Calculated distance to the site's neighbours, change in volume per atom and substitution energy of calcium-doped crystals that contain oxygen

Below are the distance to the site's neighbours, change in volume per atom and substitution energy of 14 calcium-doped crystals that contain oxygen. All values come from PET-OMat-S calculations run in UPET.

| crystal | crystal structure | defect | mean distance to neighbours (Å) | change in volume (%) | substitution energy (eV) |
|---|---|---|---|---|---|
| Ba2Nb5O9 | P4/mmm | Ca-doped, cell of 32 atoms | 2.94 | −1.10 | 0.6 |
| Ba3SrNb2O9 | P-3m1 | Ca-doped, cell of 30 atoms | 2.93 | −1.21 | 0.9 |
| BaTiO3 | P4mm | Ca-doped, cell of 40 atoms | 2.85 | −0.50 | 0.0 |
| BaSb2O6 | P-31m | Ca-doped, cell of 54 atoms | 2.61 | −2.15 | 0.7 |
| Sr6TaO8 | Fm-3m | Ca-doped, cell of 30 atoms | 2.49 | −1.52 | −0.2 |
| YAlO3 | Imma | Ca-doped, cell of 40 atoms | 2.40 | 0.12 | 2.4 |
| Na2TaO3 | C2/m | Ca-doped, cell of 36 atoms | 2.39 | 0.46 | −0.4 |
| NaNO3 | R-3c | Ca-doped, cell of 40 atoms | 2.38 | −0.01 | −1.9 |
| LiTaO3 | R3c | Ca-doped, cell of 40 atoms | 2.37 | 3.12 | −1.1 |
| InGaZnO4 | R3m | Ca-doped, cell of 28 atoms | 2.34 | 1.10 | −1.5 |
| ScIn3O6 | R3 | Ca-doped, cell of 40 atoms | 2.32 | 1.77 | 3.0 |
| ScTaO4 | P2/c | Ca-doped, cell of 24 atoms | 2.31 | 3.05 | 3.4 |
| Mg3B2O6 | Pnnm | Ca-doped, cell of 44 atoms | 2.29 | 2.11 | −0.2 |
| IrO2 | P4_2/mnm | Ca-doped, cell of 24 atoms | 2.19 | 3.72 | −3.6 |

- The largest distance to the site's neighbours in the table belongs to Ca-doped Ba2Nb5O9, at 2.94 Å, and the smallest to Ca-doped IrO2, at 2.19 Å.
- Across the table, the change in volume per atom tends to be smaller in crystals whose distance to the site's neighbours is larger.
- The tendency does not hold for Ca-doped Ba2Nb5O9 and Ca-doped BaSb2O6. Although the distance to the site's neighbours of Ca-doped Ba2Nb5O9, 2.94 Å, is larger than that of Ca-doped BaSb2O6, 2.61 Å, its change in volume per atom of −1.10 % is larger than the −2.15 % of Ca-doped BaSb2O6.

Each defect is neutral, and its energy assumes that atoms are exchanged with the pure elements.